**Computed formation energies across crystals that contain tungsten**

For 8 crystals that contain tungsten, the table gives the formation energies. These are calculated values, obtained with PBEsol in GPAW. The mean atomic mass in the table is taken from the formula, not from the calculations.

```
crystal     structure  formation energy (eV/atom)  mean atomic mass (u)
RuW             Fd-3m                      0.1405                142.45
WSe3             Cmcm                      0.2284                105.19
Nb3Pd4WSi4         Pm                     -0.6371                 83.38
RuWCN            P3m1                      0.0351                 77.73
HfWO4            Pmmm                     -2.5592                 71.05
CoW3Si8          Immm                     -0.3367                 69.59
ReWTeO9          P3m1                     -1.5213                 53.47
Sr2WMoO8          I-4                     -2.6553                 48.59
```

The formation energy spans a range from -2.6553 eV/atom for Sr2WMoO8 up to 0.2284 eV/atom for WSe3, which mark the lowest and highest values in the set. Crystals with a higher formation energy tend to have a higher mean atomic mass as well, though the trend has exceptions.

A case that breaks the pattern is WSe3. Its formation energy of 0.2284 eV/atom is higher than the 0.1405 eV/atom of RuW, and yet its mean atomic mass, at 105.19 u, is lower than the 142.45 u of RuW. Averaged over the 3 crystals that contain oxygen, the formation energy is -2.2453 eV/atom, compared with -0.1140 eV/atom for the rest. Keep in mind that such calculations say nothing about whether each of these crystals can actually be made. Some are known only from calculations.